For 9 crystals that contain iron, we calculated the transverse speed of sound, Poisson's ratio and maximum zone-centre phonon frequency without LO shift with MACE-MPA-0 in MACE, and the results are collected in the table below.

| crystal | transverse speed of sound (km/s) | Poisson's ratio | max. phonon at Γ, no LO shift (cm⁻¹) |
|---|---|---|---|
| FeNiPt2 (Pmmm) | 2.40 | 0.320 | 207 |
| FeNi2Ir3Si3 (P3m1) | 1.88 | 0.410 | 378 |
| FeNi4CuS8 (F-43m) | 3.16 | 0.310 | 375 |
| MnFe4Ni3Pt2 (Pm) | 2.73 | 0.304 | 253 |
| CsKFe4As4 (Cmmm) | 2.23 | 0.296 | 242 |
| FeCoB (Pbcm) | 4.29 | 0.241 | 535 |
| InFeBi2O6 (R3) | 2.15 | 0.325 | 576 |
| FeNi3Pd2 (P4mm) | 2.79 | 0.318 | 243 |
| Fe7W (Im-3m) | 2.97 | 0.316 | 261 |

Across the table, Poisson's ratio and transverse speed of sound broadly move in opposite directions. One departure from this trend involves FeNi3Pd2 and CsKFe4As4: although the Poisson's ratio of FeNi3Pd2 is higher (0.318 versus 0.296), its transverse speed of sound, 2.79 km/s, is higher than that of CsKFe4As4, 2.23 km/s.